Here we look at 9 films with (11-20) faces. Their surface energy, band gap, work function and mean nearest-neighbour distance were calculated with PBE, using VASP, and are collected in the table.

```
crystal,crystal structure,film,surface energy (J/m²),band gap (eV),work function (eV),mean nearest-neighbour distance (Å)
Al4CoRh(11-20),R-3m,8.1 Å,1.401,0.000,4.5,2.414
Cu2Au(11-20),CdI2 type,4.2 Å,1.142,0.000,4.7,2.533
ZrNbSi2(11-20),R-3m,5.6 Å,1.863,0.000,4.2,2.538
NiAuSb2(11-20),P-3m1,4.2 Å,0.517,0.000,4.1,2.543
LiPt(11-20),WC type,5.5 Å,1.459,0.000,4.0,2.624
CuAuSnBi(11-20),P3m1,8.9 Å,0.539,0.000,4.4,2.700
DyGa2(11-20),P6/mmm,4.3 Å,0.948,0.000,3.8,2.745
BaSi2(11-20),CdI2 type,8.2 Å,0.472,0.000,3.1,2.761
GaInTe2(11-20),R-3m,6.4 Å,0.263,0.000,4.4,2.847
```

The highest surface energy in the table is that of ZrNbSi2(11-20), at 1.863 J/m². At the other end stands GaInTe2(11-20), with 0.263 J/m². If we order the crystals by surface energy, the mean nearest-neighbour distance mostly falls along the list. A case that runs against it is ZrNbSi2(11-20), whose surface energy of 1.863 J/m² exceeds the 1.401 J/m² of Al4CoRh(11-20), while its mean nearest-neighbour distance of 2.538 Å is larger than the value for Al4CoRh(11-20), 2.414 Å.